**Computed mean nearest-neighbour distance, band gap and formation energy across crystals of space group R3 that contain antimony**

Listed here are 11 crystals of space group R3 that contain antimony with their mean nearest-neighbour distance, band gap and formation energy, each obtained from a PBE calculation in VASP.

\begin{tabular}{lrrr}
\hline
crystal & mean nearest-neighbour distance (Å) & band gap (eV) & formation energy (eV/atom) \\
\hline
Pt4Pb7Sb & 2.7609 & 0.00 & -0.18 \\
PdPt3Bi7Sb & 2.7819 & 0.00 & -0.25 \\
Pt4Bi7Sb & 2.7822 & 0.00 & -0.26 \\
Ga6SbAs4P & 2.4641 & 0.15 & -0.30 \\
PdPt3BiSb7 & 2.7137 & 0.00 & -0.40 \\
NiSbO3 & 2.0589 & 0.79 & -1.03 \\
AgSn2SbO6 & 2.0967 & 1.59 & -1.23 \\
K2BiSbO6 & 2.1708 & 1.52 & -1.42 \\
LaRu2SbO6 & 2.1072 & 0.00 & -1.53 \\
V2AgSbO6 & 1.9608 & 0.00 & -1.71 \\
Na2NbSbO6 & 2.0527 & 2.72 & -2.06 \\
\hline
\end{tabular}

For formation energy, the range runs from -2.06 eV/atom for Na2NbSbO6 up to -0.18 eV/atom for Pt4Pb7Sb. In general, the formation energy is higher where the mean nearest-neighbour distance is larger, with some exceptions. The trend does not hold for Pt4Bi7Sb and Pt4Pb7Sb. Although Pt4Bi7Sb has the larger mean nearest-neighbour distance (2.7822 Å against 2.7609 Å), its formation energy is lower: -0.26 eV/atom against -0.18 eV/atom.